The data set contains 6 point defects in crystals that contain oxygen. For each, the maximum atomic spin moment and gap between filled and empty levels were calculated with r2SCAN, using the unnamed plane-wave code. The geometries used here were obtained from an earlier relaxation with r2SCAN+rVV10.

| crystal | crystal structure | defect | max. spin moment of an atom (μB) | gap between filled and empty levels (eV) |
|---|---|---|---|---|
| NiIClO8 | R3 | N-doped, cell of 33 atoms | 1.66 | 1.2 |
| HgO | P3_221 | Ni-doped, cell of 24 atoms | 1.61 | 0.7 |
| CrO3 | Ama2 | O vacancy (site 1 of 3), cell of 31 atoms | 0.86 | 0.6 |
| MoO3 | Pnma | 25% Mn | 0.85 | 0.1 |
| CuSiO3 | Pmma | Bi-doped, cell of 30 atoms | 0.72 | 0.2 |
| MgO | rock salt | Mg vacancy, cell of 53 atoms | 0.20 | 0.0 |

Crystals with a larger gap between filled and empty levels tend to have a larger maximum atomic spin moment as well, although the relation is not strict. Bi-doped CuSiO3 and MoO3 with 25% Mn run against the tendency: with a gap between filled and empty levels of 0.2 eV against 0.1 eV, Bi-doped CuSiO3 has the larger gap between filled and empty levels, whereas its maximum atomic spin moment, 0.72 μB against 0.85 μB, is smaller.